**Results for crystals of four elements: degree of spin polarisation near the Fermi level, density of states near the Fermi level and net spin moment per atom**

We calculate degree of spin polarisation near the Fermi level, density of states near the Fermi level and net spin moment per atom for 7 crystals of four elements with PBE+D2, running Quantum ESPRESSO, and list the results below. Before these calculations, another method, PBE, relaxes the crystal structures.

```
crystal           degree of spin polarisation (%)  DOS within 0.2 eV of the Fermi level (states/eV per atom)  net moment per atom (μB)
LiVC2O6 (R32)                              100.00                                                        0.5                       0.2
LiMnC2O6 (R32)                             100.00                                                        0.5                       0.4
CrFeBP (Pmn2_1)                             33.87                                                        0.6                       0.5
CrFeBSb (Pmn2_1)                             7.92                                                        0.6                       1.0
CoNiPdRu (Pmmm)                             21.74                                                        1.2                       1.1
FeCoNiPd (Pmmm)                             61.40                                                        0.8                       1.4
MnCoNiPd (Pmmm)                             43.30                                                        1.0                       1.5
```

The table shows the net spin moment per atom mostly following the density of states near the Fermi level: higher density of states near the Fermi level, larger net spin moment per atom. Compare CoNiPdRu with FeCoNiPd: the density of states near the Fermi level of CoNiPdRu is higher (1.2 states/eV per atom against 0.8 states/eV per atom), and still its net spin moment per atom is smaller, at 1.1 μB against 1.4 μB. The 3 crystals that contain palladium have a mean density of states near the Fermi level of 1.0 states/eV per atom. The others average 0.6 states/eV per atom. Some of these crystals exist only on paper, and calculations like these do not show which of them can be made.